### Results for crystals of four elements: net spin moments per atom

This entry records the net spin moments per atom of 10 crystals of four elements. The values came from LDA (VWN) calculations run in FLEUR MaX-R8.1. Before these runs, the structures had been relaxed using PBE. Mean atomic masses were taken from the formulas, not from the calculations.

```
crystal             net moment per atom (μB)  mean atomic mass (u)
InCoAu2Sn (P3m1)                        0.28                   137
Mn2GaCoN (P4/mmm)                       0.48                    51
Sr2MnPtO6 (P4/mmm)                      0.30                    52
Mn3CoNi2P3 (Amm2)                       0.83                    48
FeNiPdPt (Pmmm)                         1.13                   104
HfTiVN3 (C2/m)                          0.00                    53
TiCoRuW (P4mm)                          0.09                    98
Zn2GaCoN (P4/mmm)                       0.05                    55
NbCrSiC (P4/mmm)                        0.36                    46
MnFe4Pd2Pt (Pmmm)                       1.95                    86
```

MnFe4Pd2Pt came out with the largest net spin moment per atom (1.95 μB), while HfTiVN3 had the smallest net spin moment per atom (0.00 μB). No clear tendency linked the net spin moment per atom to the mean atomic mass among these crystals. Mean net spin moment per atom: 1.13 μB for the 3 crystals that contain platinum, 0.30 μB for the others.